We calculated the elastic constant C11, shear modulus, elastic constant C12 and lattice parameter a of 8 crystals of space group Fm-3m that contain carbon with PET-OMat-S, using UPET 0.3.1, and collected the results in the table below.

| crystal | C11 (GPa) | shear modulus (GPa) | C12 (GPa) | a (Å) |
|---|---|---|---|---|
| Zn2Ni6C | 259 | 77 | 140 | 7.30 |
| Ni6Cu2C | 268 | 72 | 162 | 7.23 |
| Sc6Cr2CN | 171 | 50 | 69 | 8.96 |
| Ta8Si7C | 312 | 49 | 94 | 10.18 |
| Y2Sc6CN | 97 | 25 | 58 | 9.38 |
| Lu2Sc6CN | 107 | 29 | 63 | 9.34 |
| Sc6Al2CN | 217 | 85 | 43 | 8.93 |
| NbW7C8 | 728 | 181 | 203 | 8.79 |

The lattice parameter a ranged from 7.23 Å for Ni6Cu2C to 10.18 Å for Ta8Si7C. The shear modulus tended to fall as the lattice parameter a rose. Against this tendency, the lattice parameter a of Sc6Al2CN (8.93 Å) exceeded that of Ni6Cu2C (7.23 Å), while the shear modulus of Sc6Al2CN, at 85 GPa, was higher than that of Ni6Cu2C, at 72 GPa.